For 8 crystals of space group P-31m, the volume per atom, transverse speed of sound and elastic constant C11 were obtained from PET-OMat-S calculations carried out with UPET, and the results are collected in the following table.

\begin{tabular}{lrrr}
\hline
crystal & volume per atom (Å³) & transverse speed of sound (km/s) & C11 (GPa) \\
\hline
SrPt2O6 & 14.61 & 2.17 & 173.04 \\
Zr10Pb7 & 23.86 & 2.28 & 169.39 \\
SrPd2O6 & 14.30 & 2.52 & 156.91 \\
Pd2Ir7 & 14.65 & 2.72 & 502.42 \\
SrNi2O6 & 12.57 & 2.79 & 130.13 \\
PbAs2O6 & 13.26 & 2.96 & 252.49 \\
PdAs2O6 & 11.11 & 3.26 & 299.75 \\
SrAs2O6 & 12.98 & 3.43 & 258.36 \\
\hline
\end{tabular}

As a rule, those crystals whose transverse speed of sound is higher have a volume per atom that is smaller. An exception is Zr10Pb7 compared with SrPt2O6. Its transverse speed of sound is higher: 2.28 km/s versus 2.17 km/s. Its volume per atom is larger: 23.86 Å³ versus 14.61 Å³. The transverse speed of sound is highest for SrAs2O6, with 3.43 km/s, and lowest for SrPt2O6, with 2.17 km/s.